For 9 films that contain copper, density of states near the Fermi level and work function were calculated with r2SCAN+SOC, using the unnamed plane-wave code. The crystal structures were relaxed beforehand with PBEsol.

```
crystal            crystal structure                     film  DOS within 0.2 eV of the Fermi level (states/eV per atom)  work function (eV)
Th2AlCu3(10-11)                    –  10 Å, Al at the surface                                                       0.63                3.43
Th2ZnCu3(10-11)                    –  10 Å, Zn at the surface                                                       0.66                3.34
CuSn4(110)                      Ccce                   11.1 Å                                                       0.43                4.25
TlCu2Se2(100)                 I4/mmm                    3.8 Å                                                       0.26                5.03
ThCu2(10-11)                       –  10 Å, Cu at the surface                                                       0.76                3.20
CuAuSb(010)                     Pmm2                   14.7 Å                                                       0.34                4.86
In2Cu3Au9Sn4(110)                  –   8 Å, Sn at the surface                                                       0.40                4.53
InCuO2(11-20)                   P3m1                    5.1 Å                                                       0.51                4.67
Th2Cu3Au(10-11)                    –  10 Å, Au at the surface                                                       0.73                3.66
```

Work function ranges from 3.20 eV for ThCu2(10-11) to 5.03 eV for TlCu2Se2(100). A smaller work function is mostly found in crystals whose density of states near the Fermi level is higher.

Compare InCuO2(11-20) and CuSn4(110): the density of states near the Fermi level is higher for InCuO2(11-20) (0.51 states/eV per atom, against 0.43 states/eV per atom), but the work function is larger (4.67 eV, against 4.25 eV). Split by whether they contain thorium, the crystals give mean work function values of 3.41 eV (4 crystals) and 4.67 eV (the rest).